The density, Debye temperature, volume per atom and Poisson's ratio given below for 10 crystals of 5 elements come from calculations with MACE-MPA-0 in MACE.

```
crystal	structure	density (g/cm³)	elastic Debye temperature (K)	volume per atom (Å³)	Poisson's ratio
Hf4TaNb2VN8	Fmm2	11.7	534.36	11.0	0.2721
AlGa2InCu2O8	Pm	5.7	405.02	11.2	0.3815
Ba4Zr2HfTiO12	I4/mmm	6.5	504.63	14.7	0.2558
ZrTaAl12WMo	Pmm2	5.9	521.73	15.4	0.2473
BaZrAl4Si2Ge2	P2/m	4.2	324.93	21.4	0.3051
Al2Ga2Sb2PN	P2	4.6	243.41	21.6	0.3644
MgCdSi2As2P2	P-4	3.7	317.70	22.9	0.3370
AlGa2In3As4P2	C222	4.7	273.43	25.6	0.3086
AlCdCuHgSe4	I-4	5.7	196.94	26.1	0.3396
Mg2Zn3CdTe2Se4	Cm	4.6	216.97	27.9	0.3225
```

The volume per atom tends to run against the Debye temperature, being smaller for most crystals whose Debye temperature is higher. A counterexample is ZrTaAl12WMo, whose Debye temperature (521.73 K) is higher than that of AlGa2InCu2O8 (405.02 K) but whose volume per atom (15.4 Å³) is larger than the value for AlGa2InCu2O8 (11.2 Å³).

At one end of the range sits Hf4TaNb2VN8, whose Debye temperature is 534.36 K, and at the other end sits AlCdCuHgSe4, with 196.94 K. For the 3 crystals that contain cadmium, the mean Debye temperature comes to 243.87 K, and for the rest it comes to 401.07 K.